We calculated the formation energy and volume per atom for 8 crystals of space group Pm with LDA in the unnamed code. The results are given in the table.

```
crystal      formation energy (eV/atom)  volume per atom (Å³)
SiGe4Sn2Pb                         0.16                  26.5
Zn3BeCd4O8                        -1.51                  12.5
NiPtSiGe                          -0.53                  13.8
PdIrSiGe                          -0.58                  14.7
ZrSiGe4Sn2                         0.21                  25.9
Zn3BeCd4Te8                       -0.34                  29.0
Zn3BeCd4S8                        -0.78                  20.4
Zn3BeCd4Se8                       -0.58                  23.5
```

As a rule, though not without exceptions, the crystals with the larger volume per atom were also those with the higher formation energy. One exception was Zn3BeCd4Te8. Its volume per atom of 29.0 Å³ was larger than the 25.9 Å³ of ZrSiGe4Sn2, but its formation energy of -0.34 eV/atom was lower than the 0.21 eV/atom of ZrSiGe4Sn2. Of all entries, Zn3BeCd4Te8 had the largest volume per atom (29.0 Å³) and Zn3BeCd4O8 the smallest volume per atom (12.5 Å³).

The volumes from LDA tend to be slightly smaller than measured ones, which makes the densities slightly too high. The calculations said nothing about whether every one of these crystals can be synthesised. Some are known only as predictions.